This entry collects Drude plasma energy and minimum optical phonon frequency of 15 crystals of space group P4/mmm. We calculated everything with PBEsol, using VASP.

| crystal | Drude plasma energy (eV) | min. optical phonon at Γ (cm⁻¹) |
|---|---|---|
| In4NiPd | 7.33 | 80.5 |
| BaPd2P2 | 4.24 | 89.8 |
| Al2CoAg | 5.88 | 91.0 |
| AlCuPt2 | 4.15 | 98.7 |
| TaRhW2 | 6.35 | 104.1 |
| CuIr2W | 7.30 | 105.7 |
| Ti2NbRu3 | 4.13 | 106.1 |
| Nb3W | 8.32 | 110.6 |
| Ti2InW | 3.79 | 122.2 |
| WMo3 | 7.92 | 134.8 |
| RhW | 7.22 | 142.2 |
| ZnPd | 7.25 | 177.8 |
| HfTiCO | 6.48 | 187.6 |
| TiCu | 6.44 | 202.6 |
| MnFe3 | 5.21 | 207.8 |

Drude plasma energy and minimum optical phonon frequency look unrelated in this set, at least as far as we can tell from the table. MnFe3 comes out with the highest minimum optical phonon frequency, 207.8 cm⁻¹. The lowest minimum optical phonon frequency belongs to In4NiPd, at 80.5 cm⁻¹. In4NiPd and RhW have nearly the same Drude plasma energy (7.33 eV and 7.22 eV) but clearly different minimum optical phonon frequencies: 80.5 cm⁻¹ and 142.2 cm⁻¹.